For 9 crystals of three elements, the shear modulus and band gap were calculated with PBEsol+D3(BJ)-ATM in the unnamed plane-wave code and collected in the table below.

| crystal | structure | shear modulus (GPa) | band gap (eV) |
|---|---|---|---|
| HgZnTe2 | P-4m2 | 18 | 0.2 |
| Zn3HgTe4 | P-43m | 21 | 0.8 |
| NaMgAs | P4/nmm | 24 | 1.2 |
| CaMg2Bi2 | P-3m1 | 26 | 0.6 |
| NaMgP | P4/nmm | 26 | 1.8 |
| CaMg2Sb2 | P-3m1 | 30 | 0.6 |
| Al3AsP2 | P3m1 | 44 | 1.2 |
| ZrGeO4 | I-4m2 | 55 | 3.2 |
| YAlO3 | Imma | 106 | 4.4 |

The crystals with the larger band gap generally also had the higher shear modulus. An exception was NaMgAs: its band gap of 1.2 eV was larger than the 0.6 eV of CaMg2Sb2, yet its shear modulus, 24 GPa, was lower than that of CaMg2Sb2, 30 GPa.

As is usual with PBEsol+D3(BJ)-ATM, the calculated band gaps were expected to be smaller than measured values.